The following table gathers the Young's modulus and longitudinal speed of sound of 13 crystals of three elements. All values come from calculations with AM05, carried out in Quantum ESPRESSO.

| crystal | structure | Young's modulus (GPa) | longitudinal speed of sound (km/s) |
|---|---|---|---|
| CsGeI3 | cubic perovskite | 29 | 2.69 |
| CsGeBr3 | cubic perovskite | 34 | 3.08 |
| MgCdTe2 | P-4m2 | 36 | 3.39 |
| CsGeCl3 | cubic perovskite | 39 | 3.69 |
| MgCdSe2 | P-4m2 | 43 | 3.92 |
| VFeBi | half-Heusler | 84 | 4.34 |
| BaGeO3 | Amm2 | 86 | 4.30 |
| Li2AlPd | F-43m | 87 | 5.16 |
| TiCO4 | F-43m | 98 | 9.41 |
| Li2AlPt | F-43m | 107 | 4.46 |
| LuYO3 | P3m1 | 126 | 5.14 |
| ZrCoAs | half-Heusler | 231 | 6.09 |
| VFeP | half-Heusler | 312 | 8.00 |

We can see a general tendency here: where the Young's modulus is higher, the longitudinal speed of sound is mostly higher as well. The tendency does not hold for Li2AlPt and Li2AlPd. With a higher Young's modulus (107 GPa against 87 GPa), Li2AlPt still has a lower longitudinal speed of sound (4.46 km/s against 5.16 km/s). A further exception appears when we compare LuYO3 with TiCO4. Although LuYO3 has a higher Young's modulus than TiCO4, 126 GPa as opposed to 98 GPa, its longitudinal speed of sound is lower, at 5.14 km/s compared with 9.41 km/s. Along CsGeCl3 39 GPa, CsGeBr3 34 GPa, CsGeI3 29 GPa, where only one element changes and it descends its group, the Young's modulus decreases at every step.